# Computed isotopically pure lattice thermal conductivity at 300 K and mean nearest-neighbour distance for crystals that contain germanium

For 10 crystals that contain germanium, the isotopically pure lattice thermal conductivity at 300 K and mean nearest-neighbour distance were calculated with PET-MAD-S 1.6. The calculations were performed with UPET, and the results are collected in the table.

| crystal | structure | lattice thermal conductivity at 300 K, single isotopes (W/(m K)) | mean nearest-neighbour distance (Å) |
|---|---|---|---|
| Cu2GeSe3 | Imm2 | 5 | 2.3847 |
| Si2Ge | I-4m2 | 88 | 2.3800 |
| Zr3Ge3N8 | R-3m | 7 | 2.0499 |
| GeC | R-3m | 178 | 1.7778 |
| Ge3Sn3N8 | R-3m | 31 | 2.0368 |
| SiGeO4 | Pmmm | 40 | 1.8115 |
| Mg2GeO4 | spinel | 34 | 1.8628 |
| Cu2GeTe3 | Imm2 | 9 | 2.5674 |
| GeO2 | I4_1/amd | 36 | 1.8639 |
| Ge5SnN8 | R-3m | 33 | 1.9413 |

In general, a larger mean nearest-neighbour distance is accompanied by a lower isotopically pure lattice thermal conductivity at 300 K. This trend is not followed by Si2Ge and Mg2GeO4. For Si2Ge, the mean nearest-neighbour distance is 2.3800 Å and the isotopically pure lattice thermal conductivity at 300 K is 88 W/(m K), while for Mg2GeO4 they are 1.8628 Å and 34 W/(m K). Thus the mean nearest-neighbour distance of Si2Ge is larger, but its isotopically pure lattice thermal conductivity at 300 K is higher.